Results for crystals that contain aluminium: net spin moment per atom and density of states near the Fermi level

Below are 15 crystals that contain aluminium with their net spin moment per atom and density of states near the Fermi level. All values come from LAK calculations run in VASP 6.6.1. The geometries used here were relaxed with PBEsol in a separate step.

| crystal | net moment per atom (μB) | DOS within 0.2 eV of the Fermi level (states/eV per atom) |
|---|---|---|
| AlFe3Ge (Pm-3m) | 1.321 | 0.78 |
| AlCoNiRh (I-4m2) | 0.734 | 0.64 |
| AlFe3C (Pm-3m) | 1.223 | 0.63 |
| Mn2AlB2 (Cmmm) | 0.917 | 0.56 |
| AlCoRh (P3m1) | 0.655 | 0.50 |
| AlCo (R-3m) | 0.746 | 0.49 |
| Cr2AlCuSe6 (R3) | 0.448 | 0.44 |
| Al4CoCu3 (P3m1) | 0.213 | 0.35 |
| Al2CoCu2 (R3m) | 0.326 | 0.35 |
| TiAlCoRh (Pmmm) | 0.249 | 0.31 |
| MnAlBi2O6 (R3) | 0.400 | 0.30 |
| VAlS3 (R32) | 0.400 | 0.28 |
| NbCr2AlS6 (R3) | 0.400 | 0.25 |
| NbCr2AlSe6 (R3) | 0.400 | 0.24 |
| La2AlFeO6 (P4/mmm) | 0.239 | 0.23 |

Sorting by net spin moment per atom roughly sorts by density of states near the Fermi level too: a larger net spin moment per atom mostly goes with a higher density of states near the Fermi level. Compare NbCr2AlSe6 and Al4CoCu3: the net spin moment per atom of NbCr2AlSe6 is larger (0.400 μB against 0.213 μB), while its density of states near the Fermi level of 0.24 states/eV per atom is lower than the 0.35 states/eV per atom of Al4CoCu3.

The 3 crystals that contain iron have a mean net spin moment per atom of 0.928 μB, the others one of 0.491 μB. Across the table the net spin moment per atom ranges from 0.213 μB for Al4CoCu3 to 1.321 μB for AlFe3Ge.